# Calculated density and mean nearest-neighbour distance for crystals of space group I4_1/amd

The values in the table were obtained from optB88-vdW calculations in SIESTA 5.4.2 and cover the density and mean nearest-neighbour distance of 9 crystals of space group I4_1/amd.

```
crystal  density (g/cm³)  mean nearest-neighbour distance (Å)
TiO2                 3.8                                1.946
ZnCdO2               7.4                                2.121
YVO4                 4.2                                1.821
BiVO4                6.0                                1.849
ScAsO4               4.3                                1.805
BaCu2O2              5.9                                2.013
NaLuO2               7.3                                2.256
ZrO2                 4.7                                2.086
ZrSiO4               4.5                                1.729
```

On the whole, the mean nearest-neighbour distance was larger where the density was higher, although the tendency was not strict. Comparing ZrSiO4 with TiO2 went against the tendency: the density of ZrSiO4 was higher (4.5 g/cm³ against 3.8 g/cm³), yet its mean nearest-neighbour distance was smaller (1.729 Å against 1.946 Å). Another exception was found for BiVO4 and ZrO2. Although the density of BiVO4 was higher (6.0 g/cm³, compared with 4.7 g/cm³ for ZrO2), its mean nearest-neighbour distance of 1.849 Å was smaller than the 2.086 Å of ZrO2. ZnCdO2 gave the highest density of all the crystals listed (7.4 g/cm³), and TiO2 gave the lowest density (3.8 g/cm³).